### Mean nearest-neighbour distance, formation energy and density of crystals that contain hafnium

For this exercise I calculated the mean nearest-neighbour distance, formation energy and density of 7 crystals that contain hafnium with PBE, running GPAW 26.7.0, and collected the results in the table below. The mean atomic mass in the table is not a result of the calculations. It follows from the formula alone.

```
crystal     structure  mean nearest-neighbour distance (Å)  mean atomic mass (u)  formation energy (eV/atom)  density (g/cm³)
LuHf          WC type                                 3.25                 176.7                        0.08             11.7
Hf2Ti3NbC6       C2/m                                 2.21                  55.5                       -0.86              8.2
HfAl2GeO6      P4/mmm                                 1.98                  40.1                       -2.31              6.7
Ba3HfTi2O9      P-3m1                                 2.18                  55.3                       -3.14              6.7
HfMo2N3      P6_3/mmc                                 2.21                  68.7                       -0.66             10.7
ZrHfS2O2         Cmmm                                 2.26                  61.0                       -2.34              5.9
HfGeSnC          P3m1                                 2.28                  95.5                        0.43              7.9
```

As a rule, where the mean atomic mass is higher, the mean nearest-neighbour distance is larger too. Among the exceptions I count HfMo2N3 and ZrHfS2O2. Here the crystal with the higher mean atomic mass, HfMo2N3 (68.7 u against 61.0 u), has the smaller mean nearest-neighbour distance (2.21 Å against 2.26 Å). The largest mean nearest-neighbour distance in the table belongs to LuHf (3.25 Å), the smallest to HfAl2GeO6 (1.98 Å).